For 14 crystals that contain oxygen, the band gap, effective hole mass and effective electron mass were calculated at the r2SCAN level using GPAW 26.7.0. The results are collected in the following table. The mean atomic mass follows from the formula alone and is not computed.

| crystal | band gap (eV) | hole mass (mₑ) | mean atomic mass (u) | electron mass (mₑ) |
|---|---|---|---|---|
| CsRb3Na2O6 (Pmm2) | 1.3 | 5.2 | 44.3 | 1.6 |
| WSnO4 (P2_13) | 3.8 | 4.6 | 61.1 | 4.3 |
| BaTiAl2O6 (P4/mmm) | 0.6 | 1.8 | 33.5 | 1.0 |
| In2Ge2O7 (Fd-3m) | 2.0 | 1.8 | 44.3 | 0.2 |
| YNbO4 (P2/c) | 3.9 | 1.8 | 41.0 | 2.0 |
| Pb2TeO5 (C2/m) | 2.0 | 1.5 | 77.7 | 0.6 |
| Sr3ZrHfTiO9 (Amm2) | 3.1 | 1.5 | 48.3 | 0.8 |
| SiGeSn2O8 (Imm2) | 2.5 | 1.4 | 38.8 | 0.3 |
| SiGe2SnO8 (Imm2) | 2.6 | 1.4 | 35.0 | 0.3 |
| HfPbO3 (I4/m) | 2.8 | 1.2 | 86.7 | 0.4 |
| MgZnCdO3 (P1) | 1.5 | 0.9 | 41.7 | 0.2 |
| Zr2HfPb3O9 (P3m1) | 3.5 | 0.9 | 75.1 | 0.4 |
| Y2Tl2S3O (Pm) | 1.7 | 0.4 | 87.3 | 0.7 |
| NaBiSO (I4_1md) | 0.6 | 0.3 | 70.0 | 0.4 |

Within this set, the band gap does not follow the effective electron mass in any clear way.